Crystals of space group P-4m2 that contain carbon, calculated density, minimum optical phonon frequency and lattice parameter a

For 9 crystals of space group P-4m2 that contain carbon, the density, minimum optical phonon frequency and lattice parameter a were calculated with MACE-MPA-0 using MACE. The results are given below. The mean atomic mass is derived from the formula of each crystal and is not a calculated quantity.

```
crystal      density (g/cm³)  min. optical phonon at Γ (cm⁻¹)  a (Å)  mean atomic mass (u)
Al2CO                    3.0                              282  3.248                  20.5
TiSi3C4                  3.3                              157  3.149                  22.5
SiSnC2                   5.3                              199  3.304                  42.7
ScZnInC2                 5.4                               18  3.800                  49.8
Ba3Zr3In2C2              5.8                             -205  4.884                  93.9
La3Zr3In2C2              6.8                             -240  4.863                  94.4
Sc2Ni3Ru3C2              7.8                              -41  3.988                  59.3
Ga2Fe3Mo3C2              8.3                               75  3.953                  61.9
Mg2Co3Pt3C2             11.1                              -68  3.963                  83.5
```

- At 282 cm⁻¹, the minimum optical phonon frequency of Al2CO is the highest in the set. That of La3Zr3In2C2, -240 cm⁻¹, is the lowest.
- Across the table, the mean atomic mass generally falls as the minimum optical phonon frequency rises.
- SiSnC2 and TiSi3C4 run against this tendency: SiSnC2 has the higher minimum optical phonon frequency (199 cm⁻¹ against 157 cm⁻¹), yet its mean atomic mass is higher (42.7 u against 22.5 u).

A negative frequency in the phonon table stands for an imaginary mode and shows that the structure cannot be regarded as stable in this form.